The following table contains the change in volume per atom and distance to the site's neighbours of 15 point defects in crystals that contain copper. These values were obtained by calculation with r2SCAN+rVV10, run in the unnamed plane-wave code.

```
crystal     crystal structure                                                              defect  change in volume (%)  mean distance to neighbours (Å)
Cu3PSe4                Pmn2_1                                          Pb-doped, cell of 32 atoms                 4.325                             2.92
Ni4CuAuSn2               R-3m                                                            6.25% Co                −0.112                             2.79
TiAlCu                   P3m1                                                              25% Zn                 1.671                             2.74
Ti2Cu                  I4/mmm                                                              20% Ni                −1.040                             2.74
NiCuPdSn                 Pmmm                                                            12.5% Ag                 0.642                             2.74
CuAu                   P4/mmm                                          Co-doped, cell of 32 atoms                 0.142                             2.73
V3Cu2                  I4/mmm                                          Ni-doped, cell of 25 atoms                −0.409                             2.67
CuHClF                    R3m  Pb-doped, −1% biaxial strain in the (0001) plane, cell of 32 atoms                 2.437                             2.60
GaCuS2                  I-42d                                          Hg-doped, cell of 32 atoms                 3.712                             2.59
NiCu                   P4/mmm                                          Pd-doped, cell of 32 atoms                 1.480                             2.54
CuBSe2                  I-42d                                          Ag-doped, cell of 40 atoms                 1.354                             2.53
Cu2AgPS4                I-42m                                          Mn-doped, cell of 32 atoms                 1.082                             2.33
Cu2ZnSnS4                 I-4                                          Ir-doped, cell of 32 atoms                −2.141                             2.27
MgCu2O3                  Pmmn                                                             16.7% F                 4.092                             2.24
SrCuO2                 P4/mmm                                          Li-doped, cell of 32 atoms                −0.088                             2.04
```

The largest change in volume per atom in the table was that of Pb-doped Cu3PSe4 (4.325 %), and the smallest was that of Ir-doped Cu2ZnSnS4 (−2.141 %). Across these crystals, the change in volume per atom varied without any evident pattern with respect to the distance to the site's neighbours. A mean change in volume per atom of −0.537 % was found for the 3 crystals that contain tin, against 1.563 % for the rest. For Ir-doped Cu2ZnSnS4 and MgCu2O3 with 16.7% F, the distance to the site's neighbours was close (2.27 Å and 2.24 Å), whereas the change in volume per atom was not: −2.141 % for Ir-doped Cu2ZnSnS4 and 4.092 % for MgCu2O3 with 16.7% F.